**The transverse speed of sound and elastic constant C33 of selected crystals that contain arsenic, as calculated**

For 9 crystals that contain arsenic, we report the transverse speed of sound and elastic constant C33 as obtained from calculations with PBEsol, run in VASP 6.6.1. It should be kept in mind that calculations like these cannot tell whether all of the crystals can be made, and some of them have so far existed only on paper.

```
crystal,structure,transverse speed of sound (km/s),C33 (GPa)
AlGaB2As4,P-42m,3.632,184.6
GaAl3As4,I-42m,3.137,108.0
AlIn2AsN2,I-4m2,2.212,111.6
GaIn2As3,P3m1,2.331,115.2
AlB4As2P3,R3m,4.921,318.5
AlGa2InAs4,I-42m,2.718,101.3
AlBAsN,P3m1,4.897,342.1
In5SbAs4,I-4m2,2.089,73.1
RbPb2AsBr2,P-6m2,1.462,58.0
```

Across the table, crystals with a higher transverse speed of sound tend to have a higher elastic constant C33 as well, although the trend is not strict. Set against GaIn2As3, GaAl3As4 breaks the pattern: with 3.137 km/s its transverse speed of sound is higher than the 2.331 km/s of GaIn2As3, but with 108.0 GPa its elastic constant C33 is lower than the 115.2 GPa of GaIn2As3. A further exception is AlGa2InAs4, which has a higher transverse speed of sound than AlIn2AsN2 (2.718 km/s against 2.212 km/s), yet its elastic constant C33, at 101.3 GPa, is lower than that of AlIn2AsN2, which is 111.6 GPa. Of all entries, AlBAsN has the highest elastic constant C33, at 342.1 GPa, while RbPb2AsBr2 has the lowest elastic constant C33, at 58.0 GPa. Averaged over the 3 crystals that contain boron, the elastic constant C33 is 281.7 GPa. For the remaining crystals the mean is 94.5 GPa.